Calculations with MS2 in VASP have given us the density of states near the Fermi level, mean nearest-neighbour distance and density of 9 crystals that contain carbon, which are set out in the table below. The mean atomic mass in the table is not a result of the calculations but follows directly from the formula.

```
crystal	structure	DOS within 0.2 eV of the Fermi level (states/eV per atom)	mean nearest-neighbour distance (Å)	mean atomic mass (u)	density (g/cm³)
Ge5Sn2C	P3m1	0.1	2.3574	77	5.66
Ge4SnPb4C	R3m	0.2	2.5842	125	7.29
Ta2C	CdI2 type	0.2	2.1801	125	15.18
Ta2AlC	P6_3/mmc	0.3	2.3353	100	11.77
Ta3WC4	Pm-3m	0.3	2.2117	97	14.86
Ti2AlC	P6_3/mmc	0.4	2.2984	34	4.05
NbC	NiAs type	0.5	2.2470	52	7.69
VC	rock salt	0.5	2.0711	31	5.88
Cr2AlC	P6_3/mmc	0.6	2.1210	36	5.48
```

The density of states near the Fermi level ranges from 0.1 states/eV per atom for Ge5Sn2C up to 0.6 states/eV per atom for Cr2AlC. On the whole, crystals with a higher density of states near the Fermi level tend to have a lower mean atomic mass, although the trend is not without exceptions. Against this trend, Ta2AlC combines a higher density of states near the Fermi level than Ge5Sn2C (0.3 states/eV per atom versus 0.1 states/eV per atom) with a mean atomic mass that is higher (100 u versus 77 u).